**Crystals that contain selenium: band gap and formation energy**

We calculated the band gap and formation energy of 10 crystals that contain selenium. The method was PBE, and the program was GPAW. Unlike the other columns, the mean atomic mass is not computed. It is fixed by the composition.

```
crystal            band gap (eV)  mean atomic mass (u)  formation energy (eV/atom)
MgCdSn3Se5 (Cm)             0.38                  88.8                      -0.574
As4TeSeO4 (C2/m)            0.29                  57.0                      -0.497
AgTe2Se (I4/mmm)            0.00                 110.5                      -0.033
MgPb4Te2Se3 (Cm)            0.78                 134.5                      -0.573
Sn6Te3Se2S (C2)             0.00                 107.1                      -0.331
ScAgSe2 (R-3m)              0.99                  77.7                      -1.045
InAuSeS (R3m)               0.00                 105.7                      -0.182
Nb2GeSe (Imm2)              0.00                  84.4                      -0.522
NaSbSe2 (P2/c)              0.67                  75.7                      -0.645
HfTiPb2Se6 (Pmm2)           0.23                 111.5                      -0.773
```

Band gap and formation energy tend to move in opposite directions. Where the band gap is larger, the formation energy is usually lower. Compare MgPb4Te2Se3 with HfTiPb2Se6. The band gap is 0.78 eV for MgPb4Te2Se3 and 0.23 eV for HfTiPb2Se6. The formation energy, however, is -0.573 eV/atom for MgPb4Te2Se3 and -0.773 eV/atom for HfTiPb2Se6, so that of MgPb4Te2Se3 is higher.

These calculations say nothing about whether all the crystals can be made. A few of them exist only on paper.